Below you'll find formation energy and mean nearest-neighbour distance for 14 crystals that contain bismuth. These are calculated values (SevenNet-0, run in SevenNet 0.13.0). Mean atomic mass is just worked out from the formula, so it isn't a computed result like the other columns.

| crystal | structure | formation energy (eV/atom) | mean nearest-neighbour distance (Å) | mean atomic mass (u) |
|---|---|---|---|---|
| AlBiO3 | R3m | -2.112 | 1.96 | 56.8 |
| NbBiO4 | Cmc2_1 | -2.085 | 2.04 | 61.0 |
| TaBiO4 | Pmn2_1 | -2.093 | 2.05 | 75.7 |
| ScBiO3 | R3c | -2.422 | 2.12 | 60.4 |
| Ba2TaBiO6 | C2/m | -2.591 | 2.19 | 76.1 |
| LiHf2BiO6 | P4/mmm | -2.590 | 2.20 | 66.9 |
| NaBiO3 | C2/m | -1.182 | 2.21 | 56.0 |
| Ba2IrBiO6 | Fm-3m | -1.750 | 2.23 | 77.2 |
| LaPb2BiO6 | P4/mmm | -1.387 | 2.35 | 85.8 |
| HgRuBiP | R3m | -0.033 | 2.60 | 135.4 |
| Al2InBi2As | Cm | -0.082 | 2.61 | 110.3 |
| Mg6BiSbAs2 | Fmm2 | -0.411 | 2.74 | 62.6 |
| ZnSnBi2 | R3m | 0.068 | 2.84 | 150.5 |
| La5Bi3 | P6_3/mcm | -0.823 | 3.31 | 165.2 |

Of all the crystals listed, ZnSnBi2 has the highest formation energy and Ba2TaBiO6 the lowest formation energy: 0.068 eV/atom and -2.591 eV/atom, respectively. Going up in mean nearest-neighbour distance, the formation energy mostly goes up as well: a larger mean nearest-neighbour distance tends to come with a higher formation energy.

LiHf2BiO6 doesn't fit that tendency. Its mean nearest-neighbour distance is larger than that of NbBiO4 (2.20 Å against 2.04 Å), yet its formation energy is lower (-2.590 eV/atom against -2.085 eV/atom). The 9 crystals that contain oxygen have a mean formation energy of -2.024 eV/atom. The rest come to -0.256 eV/atom. With 2.20 Å and 2.21 Å, LiHf2BiO6 and NaBiO3 are almost level in mean nearest-neighbour distance. Their formation energy is another matter: -2.590 eV/atom against -1.182 eV/atom.